Entries: 10 single layers that contain selenium. For each, ionisation energy, energy above the bulk and minimum direct gap as calculated with r2SCAN+rVV10 (VASP).

| crystal | ionisation energy (eV) | energy above the bulk (J/m²) | minimum direct gap (eV) |
|---|---|---|---|
| Ge4TeSe3 | 4.63 | 0.46 | 1.3 |
| Ge2Sb2Se5 | 5.31 | 0.30 | 0.8 |
| Sb4Te3Se3 | 5.15 | 0.31 | 0.7 |
| Ge2Bi2Se5 | 5.62 | 0.29 | 0.9 |
| GeSn2Se6 | 6.19 | 0.27 | 1.1 |
| Sn2TeSe | 4.41 | 0.46 | 1.1 |
| Sc2Ge2Se5 | 6.02 | 0.27 | 1.1 |
| BiSb5Te6Se3 | 5.17 | 0.30 | 1.1 |
| SnSe2 | 6.34 | 0.27 | 1.4 |
| Zr2HfSnSe8 | 6.09 | 0.28 | 1.1 |

Range of ionisation energy: from 4.41 eV for Sn2TeSe to 6.34 eV for SnSe2. Where the energy above the bulk is higher, the ionisation energy is mostly lower.

Zr2HfSnSe8 and Sc2Ge2Se5 go against the trend. Energy above the bulk: 0.28 J/m² and 0.27 J/m². Ionisation energy: 6.09 eV and 6.02 eV, so the ionisation energy of Zr2HfSnSe8 is higher. 4 crystals contain tellurium. Their mean ionisation energy is 4.84 eV, against 5.93 eV for the rest.